Density and mean nearest-neighbour distance of crystals that contain titanium from calculation

Calculations with MACE-MPA-0 in MACE 0.3.16 supplied the density and mean nearest-neighbour distance shown here for 7 crystals that contain titanium.

| crystal | density (g/cm³) | mean nearest-neighbour distance (Å) |
|---|---|---|
| TiTaRu2 (Heusler) | 11.79 | 2.701 |
| TiWC (Pna2_1) | 10.65 | 2.112 |
| TiMnCo2 (Heusler) | 7.27 | 2.539 |
| Zr2TiNb2N5 (R-3m) | 7.22 | 2.223 |
| TiNbAlRu (F-43m) | 6.95 | 2.752 |
| CeTi2Ga2Sb (P4mm) | 6.43 | 2.771 |
| Sr2TiPbO6 (Amm2) | 6.03 | 2.078 |

Sorted by density, the crystals fall in no recognizable order of mean nearest-neighbour distance.